The Young's modulus, bulk modulus and band gap in this table rest on calculations with PBEsol in VASP 6.6.1 and cover 8 crystals of space group Pm-3m that contain silver.

```
crystal   Young's modulus (GPa)  bulk modulus (GPa)  band gap (eV)
Na3AgO                     48.4                  31            0.3
Li3AgF4                    56.4                  68            0.8
Li3AgBr4                   40.6                  35            1.0
Rb3AgBr4                   20.3                  18            1.4
NbCo2Ag                   153.8                 193            0.0
YAg3B                      92.2                 114            0.0
Li3AgCl4                   44.6                  41            1.5
Ni3AgC                    181.2                 218            0.0
```

In the series Li3AgF4 0.8 eV, Li3AgCl4 1.5 eV, Li3AgBr4 1.0 eV, one element moves down its group of the periodic table, but the band gap does not change in one direction throughout. As a rule, the Young's modulus is lower where the band gap is larger, with some exceptions.

Compared with Na3AgO, Li3AgF4 has a larger band gap (0.8 eV against 0.3 eV) and still a Young's modulus that is higher (56.4 GPa against 48.4 GPa). The mean band gap is 1.1 eV for the 3 crystals that contain lithium and 0.3 eV for all other entries.